Calculations with optB88-vdW in SIESTA 5.4.2 supply the band gaps of the 7 crystals that contain germanium shown below. The crystal structures had previously been relaxed with HSE06, and these calculations were made on the relaxed structures. Unlike the other columns, the mean atomic mass requires no calculation, being fixed by the formula.

| crystal | structure | band gap (eV) | mean atomic mass (u) |
|---|---|---|---|
| GeCO4 | I-4 | 4.891 | 24.8 |
| Mg2GeO4 | I-42d | 3.343 | 26.5 |
| TiGeO4 | I-4 | 4.284 | 30.7 |
| GeO2 | I-42d | 3.874 | 34.9 |
| GeSnO4 | I-4 | 3.028 | 42.6 |
| Zr3Mn3Ir3SiGe2 | Imm2 | 0.404 | 99.0 |
| ZrMnIrGe | F-43m | 0.324 | 102.8 |

The values of band gap lie between 0.324 eV, found for ZrMnIrGe, and 4.891 eV, found for GeCO4. A tendency is apparent: the mean atomic mass is mostly lower in those crystals where the band gap is larger. Compare TiGeO4 and Mg2GeO4: the band gap is larger for TiGeO4 (4.284 eV against 3.343 eV), whereas the mean atomic mass of TiGeO4 is higher (30.7 u against 26.5 u). This does not follow the tendency.